## Films with (110) faces: mean nearest-neighbour distance and surface energy

This table contains 12 films with (110) faces with their mean nearest-neighbour distance and surface energy, calculated with CHGNet 0.3.0 in the chgnet package.

| crystal | crystal structure | film | mean nearest-neighbour distance (Å) | surface energy (J/m²) |
|---|---|---|---|---|
| K2InTl(110) | F-43m | 8.7 Å | 3.35 | 0.1 |
| PbSe(110) | rock salt | 19.8 Å | 3.01 | 0.2 |
| MnRhP4(110) | P2/m | 4.8 Å | 2.24 | 0.3 |
| ScInN2(110) | P4/mmm | 4.6 Å | 2.18 | 0.3 |
| LuInAu2(110) | Heusler | 4.9 Å | 2.92 | 0.4 |
| WP2(110) | C2/m | 8.7 Å | 2.35 | 0.6 |
| MnNi2Sn(110) | Heusler | 6.4 Å | 2.55 | 0.8 |
| FeSbO4(110) | I4_1md | 9.4 Å | 1.98 | 0.8 |
| TiTaAl8(110) | P2/m | 5.1 Å | 2.67 | 0.9 |
| Hf2VRh(110) | P4/mmm | 9.1 Å | 2.75 | 1.2 |
| Pd(110) | fcc | 4.2 Å | 2.66 | 1.3 |
| Mo(110) | bcc | 6.7 Å | 2.67 | 1.9 |

Of all entries, Mo(110) has the highest surface energy, at 1.9 J/m², and K2InTl(110) the lowest, at 0.1 J/m². There is no evident relation between surface energy and mean nearest-neighbour distance among these crystals. The 3 crystals that contain indium have a mean surface energy of 0.3 J/m². For the others, the mean is 0.9 J/m².